The table lists the energy above the bulk, density of states near the Fermi level, net spin moment per atom and layer spacing of 7 sheets that contain cobalt, calculated with rev-vdW-DF2 in VASP.

| crystal | form | energy above the bulk (J/m²) | DOS within 0.2 eV of the Fermi level (states/eV per atom) | net moment per atom (μB) | layer spacing (Å) |
|---|---|---|---|---|---|
| CoH2O2 | 4 layers | 0.546 | 0.901 | 0.600 | 4.6060 |
| CoO2 | 4 layers | 0.379 | 0.874 | 0.256 | 4.2228 |
| CoI2 | 2 layers | 0.298 | 0.862 | 0.333 | 6.2876 |
| CoSnCl6 | 2 layers | 0.207 | 0.822 | 0.375 | 5.8441 |
| CoNiI4 | 2 layers | 0.275 | 0.693 | 0.477 | 6.4374 |
| CoSb2Te4 | 2 layers | 0.397 | 0.485 | 0.153 | 13.4395 |
| CoBi2Se4 | 2 layers | 0.329 | 0.355 | 0.143 | 12.6127 |

In general, where the layer spacing is larger, the density of states near the Fermi level is lower. The trend fails for CoH2O2 against CoO2: CoH2O2 leads in layer spacing (4.6060 Å against 4.2228 Å), but its density of states near the Fermi level is higher (0.901 states/eV per atom against 0.874 states/eV per atom). The layer spacing ranges from 4.2228 Å for CoO2 up to 13.4395 Å for CoSb2Te4.